Bulk modulus, shear modulus and transverse speed of sound of crystals that contain scandium

Using GPAW with WC, I calculated the bulk modulus, shear modulus and transverse speed of sound of 8 crystals that contain scandium, as listed below.

```json
[
  {"crystal": "ScPdAs (half-Heusler)", "bulk modulus (GPa)": 120, "shear modulus (GPa)": 42.6, "transverse speed of sound (km/s)": 2.51},
  {"crystal": "ScNiBi (half-Heusler)", "bulk modulus (GPa)": 102, "shear modulus (GPa)": 60.2, "transverse speed of sound (km/s)": 2.61},
  {"crystal": "LiSc2Co (Heusler)", "bulk modulus (GPa)": 81, "shear modulus (GPa)": 28.8, "transverse speed of sound (km/s)": 2.67},
  {"crystal": "ScPdP (half-Heusler)", "bulk modulus (GPa)": 130, "shear modulus (GPa)": 42.3, "transverse speed of sound (km/s)": 2.70},
  {"crystal": "ScNiSb (half-Heusler)", "bulk modulus (GPa)": 115, "shear modulus (GPa)": 72.7, "transverse speed of sound (km/s)": 3.27},
  {"crystal": "ScN (zinc blende)", "bulk modulus (GPa)": 149, "shear modulus (GPa)": 44.3, "transverse speed of sound (km/s)": 3.58},
  {"crystal": "ScNiP (half-Heusler)", "bulk modulus (GPa)": 142, "shear modulus (GPa)": 76.6, "transverse speed of sound (km/s)": 3.90},
  {"crystal": "ScN (rock salt)", "bulk modulus (GPa)": 214, "shear modulus (GPa)": 168.5, "transverse speed of sound (km/s)": 6.19}
]
```

- Crystals with a higher bulk modulus mostly had a higher transverse speed of sound as well.
- This did not hold for ScPdAs compared with LiSc2Co. With a higher bulk modulus of 120 GPa against 81 GPa, ScPdAs still had a lower transverse speed of sound, 2.51 km/s against 2.67 km/s.
- ScN (rock salt) had the highest transverse speed of sound in the table (6.19 km/s), and ScPdAs had the lowest transverse speed of sound (2.51 km/s).
- Taking only the 5 crystals that have the half-Heusler structure, I got a mean transverse speed of sound of 3.00 km/s. The others gave a mean of 4.15 km/s.